Here we look at 6 crystals with the zinc-blende structure. For each one, the table gives the band gap and volume per atom as calculated with PBE+SOC using the unnamed plane-wave code.

\begin{tabular}{lrr}
\hline
crystal & band gap (eV) & volume per atom (Å³) \\
\hline
GaSb & 0.00 & 29.99 \\
CuI & 0.95 & 28.07 \\
CdS & 1.03 & 26.02 \\
BeTe & 1.73 & 22.72 \\
SrO & 2.48 & 22.11 \\
BAs & 1.14 & 13.90 \\
\hline
\end{tabular}

As a general pattern, the volume per atom tends to be smaller where the band gap is larger. Some crystals may not follow it. Looking closely, BeTe and BAs do not fit the pattern. The band gap is 1.73 eV for BeTe and 1.14 eV for BAs, while the volume per atom is 22.72 Å³ for BeTe and 13.90 Å³ for BAs, so the volume per atom of BeTe is larger. Looking down the column, SrO has the largest band gap in the table (2.48 eV), while GaSb has the smallest (0.00 eV).